Crystals that contain iron: computed elastic constant C11 and minimum optical phonon frequency

SevenNet-0 calculations with SevenNet were performed for 10 crystals that contain iron, and the resulting elastic constant C11 and minimum optical phonon frequency are given in the table. Mean atomic masses were obtained from the formulae rather than from the calculations.

```
crystal              mean atomic mass (u)  C11 (GPa)  min. optical phonon at Γ (cm⁻¹)
La2AlFeO6 (Fm-3m)                    45.7      283.0                           -204.3
Fe2Co3Ni2Pt7 (P4mm)                 126.5      308.6                             24.4
CrFeCoGe (F-43m)                     59.9      225.1                             42.9
Fe2NiPt (P3m1)                       91.4      292.6                             59.8
ZnAl3FeNi3 (P4mm)                    47.3      212.6                             89.6
FePt2Ir (Heusler)                   159.6      210.0                            108.2
Fe3Sn (Fm-3m)                        71.6      132.2                            115.7
CdFeCo2 (Heusler)                    71.5      204.2                            134.6
Li2Fe2AsP (P4mm)                     38.6      129.2                            148.9
Fe2NiRu (P4/mmm)                     67.9      185.2                            155.9
```

The minimum optical phonon frequencies range from -204.3 cm⁻¹ for La2AlFeO6 to 155.9 cm⁻¹ for Fe2NiRu. In most cases, the minimum optical phonon frequency is lower where the elastic constant C11 is higher. An exception is provided by Fe2Co3Ni2Pt7 and La2AlFeO6: Fe2Co3Ni2Pt7 has the higher elastic constant C11 (308.6 GPa against 283.0 GPa), yet its minimum optical phonon frequency is higher (24.4 cm⁻¹ against -204.3 cm⁻¹). The occurrence of negative values among the tabulated phonon frequencies corresponds to imaginary modes, from which it is concluded that the structure is not stable in this form.